Mean nearest-neighbour distance and density of crystals that contain platinum

Calculations with PBEsol in VASP 6.6.1 gave the mean nearest-neighbour distance and density of 10 crystals that contain platinum. The table below shows the results.

| crystal | structure | mean nearest-neighbour distance (Å) | density (g/cm³) |
|---|---|---|---|
| Li2Pd7Pt7 | C2 | 2.7026 | 15.37 |
| PdPtTe4 | P-3m1 | 2.6952 | 9.33 |
| FeNiPt2 | P4/mmm | 2.6317 | 15.90 |
| V2Zn5Pt | C222 | 2.6167 | 9.38 |
| Al2PtRh | P4/mmm | 2.6059 | 10.64 |
| PtGe2 | Pnnm | 2.4989 | 10.82 |
| PtSnS | P2_13 | 2.4941 | 10.07 |
| PtIrSiGe | P4mm | 2.4746 | 13.83 |
| AgPt2SbO4 | Immm | 2.0153 | 10.89 |
| Co4CuPt3O8 | R-3m | 1.9054 | 10.54 |

Of the crystals in the table, FeNiPt2 has the highest density, at 15.90 g/cm³. PdPtTe4 has the lowest, at 9.33 g/cm³. Knowing the mean nearest-neighbour distance of a crystal in this table says little about its density. A similar mean nearest-neighbour distance does not mean a similar density. PtSnS and PtIrSiGe have a mean nearest-neighbour distance of 2.4941 Å and 2.4746 Å, but a density of 10.07 g/cm³ and 13.83 g/cm³.